Phonon-limited resistivity at 300 K and volume per atom computed for crystals of four elements

For 12 crystals of four elements, the phonon-limited resistivity at 300 K and volume per atom were calculated with PBEsol in the unnamed code and collected in the table below.

```
crystal    structure  resistivity from phonons at 300 K (μΩ cm)  volume per atom (Å³)
TiNbCN           R3m                                       17.7                10.209
TaW2CN2           Cm                                       19.4                10.310
Nb2MoCN2        P3m1                                       30.7                10.478
HfTi2C2N        I4mm                                       19.4                10.553
TiTa2AlC2   P6_3/mmc                                       19.4                12.730
Ti4Al2CN       P-3m1                                       30.0                13.244
Nb4Ru2CN       P-3m1                                       58.0                13.463
Ti2VMoSi4       Pmm2                                       23.8                14.092
TiWSi2Ge2       F222                                       37.6                14.327
TiAlIrW        F-43m                                       30.8                14.540
Ta2WMoP4        Pmm2                                       28.5                14.825
AlInSbN          R3m                                       42.1                21.305
```

Nb4Ru2CN showed the highest phonon-limited resistivity at 300 K in the table (58.0 μΩ cm), while the lowest phonon-limited resistivity at 300 K, 17.7 μΩ cm, was found for TiNbCN. The table showed a tendency for crystals of larger volume per atom to have a higher phonon-limited resistivity at 300 K. Compared with Nb4Ru2CN, Ta2WMoP4 had a larger volume per atom, 14.825 Å³ against 13.463 Å³, but a lower phonon-limited resistivity at 300 K, 28.5 μΩ cm against 58.0 μΩ cm, contrary to the tendency. Ti2VMoSi4 and Nb2MoCN2 likewise did not follow the tendency: with 14.092 Å³ against 10.478 Å³, Ti2VMoSi4 had the larger volume per atom, while its phonon-limited resistivity at 300 K was lower, at 23.8 μΩ cm against 30.7 μΩ cm for Nb2MoCN2. For Ti4Al2CN the volume per atom came to 13.244 Å³ and for Nb4Ru2CN to 13.463 Å³, almost the same, yet the phonon-limited resistivity at 300 K was 30.0 μΩ cm for Ti4Al2CN and 58.0 μΩ cm for Nb4Ru2CN. The 7 crystals that contain titanium had a mean phonon-limited resistivity at 300 K of 25.5 μΩ cm, the others a mean of 35.7 μΩ cm.